# Calculated defect formation energy and maximum shift of a host atom of point defects in crystals that contain sodium

This table contains 12 point defects in crystals that contain sodium. Their defect formation energy and maximum shift of a host atom were computed with PBEsol in the unnamed code.

```
crystal     crystal structure                                             defect  defect formation energy (eV)  max. shift of a host atom (Å)
ThNa2F6                 P-62m                       Na vacancy, cell of 26 atoms                           6.5                           0.55
NaLiTaNbO6                 R3                Nb-on-Na antisite, cell of 40 atoms                           3.0                           0.29
Na6S5O                   P31m        Na vacancy (11-fold site), cell of 35 atoms                           2.0                           0.70
NaCdSb                   Pnma                       Na vacancy, cell of 23 atoms                           1.4                           0.10
NaCu2             cubic Laves                       Cu vacancy, cell of 47 atoms                           0.8                           0.11
NaLiAsPN4                 I-4                   O interstitial, cell of 33 atoms                           0.7                           0.51
NaSn2                    C2/m                  Na interstitial, cell of 25 atoms                           0.5                           0.79
Na6BrCl5                 C2/m  Br-on-Cl antisite (site 1 of 3), cell of 36 atoms                           0.4                           0.07
NaFeAs                 P4/nmm                   H interstitial, cell of 25 atoms                           0.3                           0.19
NaNiO2                   C2/m                   H interstitial, cell of 37 atoms                           0.1                           0.30
NaHO                   P2_1/m                   F interstitial, cell of 25 atoms                          -1.6                           1.63
NaSb                   P2_1/c                   O interstitial, cell of 33 atoms                          -2.2                           0.64
```

No clear relation between the defect formation energy and the maximum shift of a host atom is apparent in this table. Values of maximum shift of a host atom extend from 0.07 Å, calculated for the Br-on-Cl antisite in Na6BrCl5, up to 1.63 Å, calculated for the F interstitial in NaHO. Neutral defects are assumed throughout, and their energies are referred to the pure elements, with which atoms are exchanged.